Films with (101) faces that contain silicon: calculated work function, surface energy and density of states near the Fermi level

Calculated values of the work function, surface energy and density of states near the Fermi level are reported for 8 films with (101) faces that contain silicon. VASP was used throughout, with PBE as the method.

| crystal | crystal structure | film | work function (eV) | surface energy (J/m²) | DOS within 0.2 eV of the Fermi level (states/eV per atom) |
|---|---|---|---|---|---|
| NbNiSi(101) | P4_2/mmc | 6.6 Å | 3.495 | 1.60 | 1.10 |
| TiV4Si3(101) | I4/mcm | 6.3 Å | 4.034 | 2.09 | 1.03 |
| Ta2Si(101) | I4/mcm | 9.8 Å | 3.985 | 2.58 | 0.85 |
| TaSi2(101) | I4/mmm | 9.1 Å | 4.795 | 2.07 | 0.51 |
| Co2NiSi6(101) | I4/mmm | 7.4 Å | 4.908 | 1.56 | 0.46 |
| WSi2(101) | I4/mmm | 14.9 Å | 5.024 | 2.10 | 0.38 |
| Pt2Si(101) | I4/mmm | 9.8 Å | 4.949 | 1.24 | 0.31 |
| CoNiSi4(101) | P4/mmm | 9.3 Å | 5.014 | 1.27 | 0.23 |

A higher density of states near the Fermi level is generally accompanied by a smaller work function, although the trend is not strict. Contrary to this tendency, TiV4Si3(101) has a higher density of states near the Fermi level than Ta2Si(101) (1.03 states/eV per atom against 0.85 states/eV per atom), while its work function is larger (4.034 eV against 3.985 eV). Among the crystals considered, NbNiSi(101) has the highest density of states near the Fermi level, at 1.10 states/eV per atom, while the lowest density of states near the Fermi level, 0.23 states/eV per atom, is obtained for CoNiSi4(101).